**Table of mean nearest-neighbour distance and density for crystals of space group Amm2 that contain antimony**

This table gives the mean nearest-neighbour distance and density of 18 crystals of space group Amm2 that contain antimony. The values are results of calculations with PBEsol in VASP 6.6.1.

| crystal | mean nearest-neighbour distance (Å) | density (g/cm³) |
|---|---|---|
| Mg14SnSb | 3.113 | 2.65 |
| Ca2CdSb | 3.089 | 4.52 |
| In4Bi3Sb | 3.071 | 8.69 |
| Ca2AlSb | 2.983 | 3.42 |
| Ca2GaSb | 2.954 | 4.18 |
| In2Au2SnSb | 2.844 | 9.83 |
| In7Au4Sb | 2.828 | 10.02 |
| Sc2Hf4FeSb2 | 2.739 | 10.09 |
| ScHf5FeSb2 | 2.733 | 11.34 |
| GaIn3Sb3P | 2.654 | 5.47 |
| AuSbSeS | 2.639 | 8.40 |
| Co3Cu3Sb2 | 2.529 | 9.73 |
| Al2In2SbAs2P | 2.504 | 4.64 |
| Al3BSb4 | 2.483 | 4.56 |
| AlFe3Ni3Sb | 2.468 | 8.52 |
| AlIn2BSb2As2 | 2.416 | 5.36 |
| Cu6SbAsSe8 | 2.391 | 5.80 |
| Ti2TlSbO6 | 1.972 | 6.85 |

The density spans a range from 2.65 g/cm³ for Mg14SnSb to 11.34 g/cm³ for ScHf5FeSb2. Here the density does not follow the mean nearest-neighbour distance in any clear way. Of the crystals listed, 3 contain iron. Their mean density is 9.98 g/cm³. The mean for the remainder is 6.27 g/cm³. In mean nearest-neighbour distance, Ca2CdSb and In4Bi3Sb are nearly alike, at 3.089 Å and 3.071 Å. In density they differ clearly, at 4.52 g/cm³ and 8.69 g/cm³.